**Films with (311) faces: surface energy, density of states near the Fermi level and work function**

For 8 films with (311) faces, the surface energy, density of states near the Fermi level and work function were calculated with PBEsol, using Quantum ESPRESSO. The results are collected in the table that follows.

```json
[
  {"crystal": "NiSi2(311)", "crystal structure": "fluorite", "film": "8.1 Å", "surface energy (J/m²)": 1.6, "DOS within 0.2 eV of the Fermi level (states/eV per atom)": 0.267, "work function (eV)": 5.039},
  {"crystal": "Au(311)", "crystal structure": "fcc", "film": "8.6 Å", "surface energy (J/m²)": 1.2, "DOS within 0.2 eV of the Fermi level (states/eV per atom)": 0.321, "work function (eV)": 5.162},
  {"crystal": "Cu(311)", "crystal structure": "fcc", "film": "7.5 Å", "surface energy (J/m²)": 1.9, "DOS within 0.2 eV of the Fermi level (states/eV per atom)": 0.339, "work function (eV)": 4.639},
  {"crystal": "Cu3Pt(311)", "crystal structure": "Cu3Au type", "film": "6.6 Å", "surface energy (J/m²)": 2.1, "DOS within 0.2 eV of the Fermi level (states/eV per atom)": 0.420, "work function (eV)": 4.939},
  {"crystal": "Mo(311)", "crystal structure": "bcc", "film": "6.6 Å", "surface energy (J/m²)": 3.5, "DOS within 0.2 eV of the Fermi level (states/eV per atom)": 0.936, "work function (eV)": 3.982},
  {"crystal": "Nb(311)", "crystal structure": "bcc", "film": "4.0 Å", "surface energy (J/m²)": 2.7, "DOS within 0.2 eV of the Fermi level (states/eV per atom)": 1.323, "work function (eV)": 3.991},
  {"crystal": "Sr(311)", "crystal structure": "bcc", "film": "9.4 Å", "surface energy (J/m²)": 0.5, "DOS within 0.2 eV of the Fermi level (states/eV per atom)": 1.484, "work function (eV)": 2.521},
  {"crystal": "Rh(311)", "crystal structure": "fcc", "film": "12.5 Å", "surface energy (J/m²)": 2.9, "DOS within 0.2 eV of the Fermi level (states/eV per atom)": 1.503, "work function (eV)": 4.909}
]
```

Crystals with a higher density of states near the Fermi level tend, on the whole, to have a smaller work function. The tendency does not hold everywhere. For Rh(311), the density of states near the Fermi level is 1.503 states/eV per atom, above the 0.936 states/eV per atom of Mo(311), but the work function of Rh(311), 4.909 eV, is larger than that of Mo(311), 3.982 eV.

Although their densities of states near the Fermi level are almost equal (1.484 states/eV per atom for Sr(311), 1.503 states/eV per atom for Rh(311)), the two differ markedly in work function, at 2.521 eV and 4.909 eV. The largest work function in the table belongs to Au(311) (5.162 eV), the smallest to Sr(311) (2.521 eV).